For 13 films with (10-10) faces, the table lists mean nearest-neighbour distance and surface energy. These are calculated values, obtained with PET-OMat-S in UPET 0.3.1.

| crystal | crystal structure | film | mean nearest-neighbour distance (Å) | surface energy (J/m²) |
|---|---|---|---|---|
| Zr3CN2(10-10) | P-3m1 | 5.7 Å | 2.100 | 2.518 |
| SiC(10-10) | NiAs type | 7.4 Å | 1.986 | 2.571 |
| K3I2Br(10-10) | P-3m1 | 12.9 Å | 3.341 | 0.242 |
| Hf2TiC3(10-10) | P-3m1 | 11.1 Å | 2.152 | 3.439 |
| CoCuSn2(10-10) | P-3m1 | 6.9 Å | 2.538 | 0.927 |
| Ta2N(10-10) | CdI2 type | 8.1 Å | 2.127 | 2.681 |
| ThInNi(10-10) | P-62m | 18.8 Å | 2.821 | 1.238 |
| AlIr2Si2(10-10) | P-3m1 | 7.1 Å | 2.393 | 1.636 |
| LiTiS2(10-10) | P-3m1 | 11.7 Å | 2.419 | 0.526 |
| CdS(10-10) | wurtzite | 18.1 Å | 2.534 | 0.319 |
| HfGaCo(10-10) | P-62m | 11.9 Å | 2.525 | 1.958 |
| Hf2TiCN2(10-10) | P-3m1 | 8.3 Å | 2.085 | 2.574 |
| Zr3C2N(10-10) | P6_322 | 9.7 Å | 2.219 | 2.284 |

In most cases a larger mean nearest-neighbour distance goes with a lower surface energy, although there are exceptions. Hf2TiC3(10-10) goes against this: its mean nearest-neighbour distance is larger than that of SiC(10-10) (2.152 Å against 1.986 Å), yet its surface energy is higher (3.439 J/m² against 2.571 J/m²). There's a further case with ThInNi(10-10) and LiTiS2(10-10). Of the two, ThInNi(10-10) has the larger mean nearest-neighbour distance, 2.821 Å compared with 2.419 Å, but its surface energy of 1.238 J/m² is higher than the 0.526 J/m² of LiTiS2(10-10). Hf2TiC3(10-10) has the highest surface energy in the table, at 3.439 J/m², and K3I2Br(10-10) the lowest, at 0.242 J/m².